**Table of volume per atom and density for crystals of the CsCl type**

Calculations with BLYP+D3(BJ) in VASP give the volume per atom and density of the 18 crystals of the CsCl type listed below. The mean atomic mass is not a calculated result. It follows directly from the formula.

| crystal | volume per atom (Å³) | density (g/cm³) | mean atomic mass (u) |
|---|---|---|---|
| LiF | 7.62 | 2.8 | 13 |
| AlCu | 12.33 | 6.1 | 45 |
| TaTe | 19.40 | 13.2 | 154 |
| AlFe | 11.31 | 6.1 | 41 |
| MgB | 11.23 | 2.6 | 18 |
| TlS | 23.43 | 8.4 | 118 |
| KI | 37.34 | 3.7 | 83 |
| TiCo | 12.41 | 7.1 | 53 |
| PbSe | 26.51 | 9.0 | 143 |
| InPd | 17.48 | 10.5 | 111 |
| SnTe | 28.85 | 7.1 | 123 |
| PbTe | 33.93 | 8.2 | 167 |
| TiAl | 14.92 | 4.2 | 37 |
| BiS | 22.89 | 8.7 | 121 |
| LaIn | 29.80 | 7.1 | 127 |
| AlRu | 13.05 | 8.1 | 64 |
| AlNi | 11.42 | 6.2 | 43 |
| CuPd | 13.09 | 10.8 | 85 |

The volume per atom ranges from 7.62 Å³ for LiF to 37.34 Å³ for KI. As a rule, though not without exceptions, a higher mean atomic mass goes with a larger volume per atom in this table. TaTe and KI go against the tendency. With 154 u against 83 u, the mean atomic mass of TaTe is higher, while its volume per atom, 19.40 Å³, is smaller than that of KI, 37.34 Å³.